Crystals of space group R3m that contain sulfur: density and lattice parameter a

The table lists the density and lattice parameter a of 9 crystals of space group R3m that contain sulfur, calculated with optB88-vdW in CP2K 2026.2. The mean atomic mass is not a calculated result but follows from the formula.

| crystal | density (g/cm³) | mean atomic mass (u) | a (Å) |
|---|---|---|---|
| ScNbPS2 | 3.9 | 46.59 | 3.566 |
| NbSeS | 5.3 | 67.98 | 3.425 |
| Ge2SnSb2S6 | 4.3 | 63.62 | 3.893 |
| NbS2 | 4.4 | 52.34 | 3.347 |
| CuSbS2 | 4.5 | 62.36 | 3.834 |
| ZnSiPbS4 | 4.3 | 61.27 | 3.623 |
| Cd2Pb2TeS3 | 5.3 | 107.88 | 4.462 |
| ZrPbS3 | 5.1 | 78.92 | 3.786 |
| Zn2Cd2TeS3 | 4.7 | 72.42 | 4.127 |

Of all entries, Cd2Pb2TeS3 has the largest lattice parameter a, at 4.462 Å, while NbS2 has the smallest, at 3.347 Å. Broadly, lattice parameter a and mean atomic mass rise together, so a larger lattice parameter a usually means a higher mean atomic mass. The trend fails for Ge2SnSb2S6 against ZrPbS3. With the larger lattice parameter a (3.893 Å against 3.786 Å), Ge2SnSb2S6 has the lower mean atomic mass (63.62 u against 78.92 u). The 3 crystals that contain niobium average 3.446 Å in lattice parameter a, the others 3.954 Å.